Calculated here with PBEsol in GPAW: maximum gap near the Fermi level, outward shift of the neighbours and maximum shift of a host atom of 11 point defects in crystals that contain lead, one row per crystal.

```
crystal      crystal structure                                                               defect  max. gap near the Fermi level (eV)  mean outward shift of neighbours (Å)  max. shift of a host atom (Å)
PbF2                      R-3m  Pb vacancy, −3% biaxial strain in the (111) plane, cell of 23 atoms                               2.871                                   0.4                           0.41
Li4PbSe2I2              P4/mmm                                  Pb-on-Se antisite, cell of 36 atoms                               0.442                                   0.1                           1.33
Pb2SeS                    R-3m                                         Pb vacancy, cell of 27 atoms                               0.459                                   0.1                           0.18
CdPbTeSe                   R3m                                         Cd vacancy, cell of 27 atoms                               0.265                                   0.1                           0.19
SnPbTeS                    R3m                                         Sn vacancy, cell of 27 atoms                               0.252                                   0.1                           0.22
SnPbO3                     R3c                                  Pb-on-Sn antisite, cell of 30 atoms                               1.278                                   0.1                           0.11
AlPbS2F                 P4/mmm                                         Pb vacancy, cell of 29 atoms                               0.903                                   0.0                           0.32
Nb4Co4Sn3Pb              P-43m                                         Co vacancy, cell of 23 atoms                               0.663                                   0.0                           0.13
Pb4TeSeS2                 C2/m                                         Te vacancy, cell of 31 atoms                               0.234                                  -0.1                           0.18
Al2PbS4                   Cccm                            S vacancy (site 2 of 2), cell of 27 atoms                               1.699                                  -0.2                           0.65
Ge3PbTe4                    Cm                    Ge-on-Te antisite (site 3 of 3), cell of 24 atoms                               0.234                                  -0.2                           0.30
```

The Pb-on-Se antisite in Li4PbSe2I2 has the largest maximum shift of a host atom of the set, 1.33 Å, while the smallest maximum shift of a host atom is that of the Pb-on-Sn antisite in SnPbO3, 0.11 Å. Across these crystals, maximum gap near the Fermi level and maximum shift of a host atom do not follow each other in any evident way.